**Results for films that contain gallium: mean nearest-neighbour distance, band gap and ionisation energy**

The table lists the mean nearest-neighbour distance, band gap and ionisation energy of 11 films that contain gallium, calculated with PBE in Quantum ESPRESSO.

| crystal | crystal structure | film | mean nearest-neighbour distance (Å) | band gap (eV) | ionisation energy (eV) |
|---|---|---|---|---|---|
| Ga4InAs2P3(11-20) | R3m | 6.0 Å | 2.4173 | 0.5 | 5.2 |
| GaBiO3(001) | C2/m | 13.8 Å | 2.0495 | 2.0 | 5.1 |
| Al2Ga2InAs5(010) | Cm | 4.1 Å | 2.4470 | 1.7 | 5.4 |
| Sc2GaN3(10-10) | P-3m1 | 10.9 Å | 2.0637 | 1.1 | 4.3 |
| Ga2SbAs(110) | – | 9 Å, As at the surface | 2.5627 | 0.6 | 4.7 |
| Ga4In2SbAsP4(100) | – | 8 Å, Sb at the surface | 2.4252 | 1.2 | 5.0 |
| AlGaSbAs(11-20) | P3m1 | 10.6 Å | 2.5377 | 0.9 | 4.9 |
| GaAlN2(100) | Pmn2_1 | 9.5 Å | 1.8716 | 2.3 | 5.9 |
| AlGaO3(11-20) | R3c | 4.9 Å | 1.8473 | 2.0 | 6.8 |
| LaGaO3(11-20) | R-3c | 11.2 Å | 2.0491 | 2.6 | 6.1 |
| GaIn2As2P(11-20) | P3m1 | 4.2 Å | 2.4812 | 1.7 | 5.3 |

A larger band gap generally went together with a higher ionisation energy. One exception was Sc2GaN3(10-10): its band gap was larger than that of Ga4InAs2P3(11-20) (1.1 eV against 0.5 eV), yet its ionisation energy was lower (4.3 eV against 5.2 eV). Averaged over the 3 crystals that contain oxygen, the band gap was 2.2 eV. For the remaining crystals the mean was 1.2 eV.